Below are 12 crystals of space group P1 with their volume per atom and density, as calculated using the unnamed plane-wave code with HSE06.

| crystal | volume per atom (Å³) | density (g/cm³) |
|---|---|---|
| AlInCu2SeS3 | 20.844 | 4.422 |
| Al5GaIn2Sb4As4 | 27.996 | 4.526 |
| ZnCu2GeTe2Se2 | 24.727 | 5.693 |
| GaInAg2TeSe3 | 28.080 | 5.653 |
| CdAg2SnTe3S | 31.581 | 5.664 |
| Ge3Se4O2 | 23.478 | 4.446 |
| Al5Ga2InSb4As4 | 27.295 | 4.471 |
| Ge3Se5O | 25.704 | 4.513 |
| ZnCu2GeTe3Se | 26.114 | 5.778 |
| AlTlCu2SeS3 | 21.246 | 5.213 |
| Ta3VO10 | 11.612 | 7.699 |
| Li2SeC2SN2 | 22.206 | 1.654 |

In this set, knowing the density of a crystal says little about its volume per atom. The relation used throughout: density = mean atomic mass / volume per atom. Mass in u and volume in Å³ give g/cm³ after multiplication by 1.6605.